## Mean nearest-neighbour distance, density, Poisson's ratio and minimum direct gap of crystals of space group R-3m

Below you'll find mean nearest-neighbour distance, density, Poisson's ratio and minimum direct gap for 7 crystals of space group R-3m. These are calculated values. I used SIESTA 5.4.2 with optB88-vdW.

| crystal | mean nearest-neighbour distance (Å) | density (g/cm³) | Poisson's ratio | minimum direct gap (eV) |
|---|---|---|---|---|
| YGaN2 | 2.29 | 6.3 | 0.387 | 1.6 |
| ZnCl2 | 2.49 | 3.5 | 0.304 | 4.3 |
| MgCl2 | 2.53 | 2.3 | 0.272 | 5.5 |
| BaSrF4 | 2.53 | 4.7 | 0.325 | 6.6 |
| Sr2NF | 2.62 | 4.6 | 0.235 | 1.6 |
| CdCl2 | 2.67 | 4.0 | 0.305 | 3.5 |
| HgCl2 | 2.73 | 5.7 | 0.332 | 2.3 |

If you sort by Poisson's ratio, the density mostly rises along with it. A higher Poisson's ratio tends to mean a higher density. It doesn't hold for every pair. ZnCl2 has a Poisson's ratio of 0.304 and Sr2NF one of 0.235. Still, the density of ZnCl2 (3.5 g/cm³) is lower than that of Sr2NF (4.6 g/cm³). Of all these crystals, YGaN2 has the highest Poisson's ratio and Sr2NF the lowest. The values are 0.387 and 0.235. Look at ZnCl2 0.304, CdCl2 0.305, HgCl2 0.332. One element goes down its group, and the Poisson's ratio goes up every time.